## Point defects in crystals that contain molybdenum compared by distance to the site's neighbours, density of states near the Fermi level and change in volume per atom

The table lists distance to the site's neighbours, density of states near the Fermi level and change in volume per atom for 14 point defects in crystals that contain molybdenum, calculated with r2SCAN in the unnamed plane-wave code.

<table>
<tr><th>crystal</th><th>crystal structure</th><th>defect</th><th>mean distance to neighbours (Å)</th><th>DOS within 0.4 eV of the Fermi level (states/eV per atom)</th><th>change in volume (%)</th></tr>
<tr><td>MoSi3C4</td><td>Cm</td><td>P-doped, cell of 32 atoms</td><td>1.86</td><td>0.2</td><td>-0.431</td></tr>
<tr><td>W2MoSi4Ge2</td><td>Fmm2</td><td>Ti-doped, cell of 27 atoms</td><td>2.65</td><td>0.2</td><td>0.433</td></tr>
<tr><td>Re3MoO12</td><td>P4/mmm</td><td>F-doped, cell of 32 atoms</td><td>1.98</td><td>0.2</td><td>0.499</td></tr>
<tr><td>MoSiGe</td><td>Pmn2_1</td><td>25% Al</td><td>2.73</td><td>0.2</td><td>-0.097</td></tr>
<tr><td>NbMoN2</td><td>Pmm2</td><td>12.5% C</td><td>2.20</td><td>0.3</td><td>0.435</td></tr>
<tr><td>WMo7N8</td><td>P-6m2</td><td>3.12% B</td><td>2.18</td><td>0.4</td><td>0.358</td></tr>
<tr><td>TaWMoP3</td><td>P3m1</td><td>C-doped, cell of 24 atoms</td><td>2.36</td><td>0.4</td><td>-2.178</td></tr>
<tr><td>Zr2Mo2SiC3</td><td>P6_3mc</td><td>25% Sc</td><td>2.32</td><td>0.4</td><td>-0.779</td></tr>
<tr><td>ZrMoN2</td><td>P-6m2</td><td>8.33% W</td><td>2.10</td><td>0.4</td><td>-0.024</td></tr>
<tr><td>WMo3N4</td><td>P3m1</td><td>12.5% O</td><td>2.47</td><td>0.4</td><td>2.534</td></tr>
<tr><td>Mo6C5</td><td>C2/m</td><td>P-doped, cell of 33 atoms</td><td>2.39</td><td>0.6</td><td>3.708</td></tr>
<tr><td>Mo</td><td>bcc</td><td>Ti-doped, cell of 32 atoms</td><td>2.74</td><td>0.6</td><td>-0.066</td></tr>
<tr><td>W2MoN3</td><td>P3m1</td><td>6.25% Zr</td><td>2.19</td><td>0.6</td><td>1.362</td></tr>
<tr><td>PtMo3</td><td>Pm-3n</td><td>V-doped, cell of 32 atoms</td><td>2.88</td><td>1.0</td><td>-0.358</td></tr>
</table>

The table shows no clear relation between density of states near the Fermi level and change in volume per atom. No crystal in the table exceeds P-doped Mo6C5 in change in volume per atom (3.708 %), and none falls below C-doped TaWMoP3 (-2.178 %).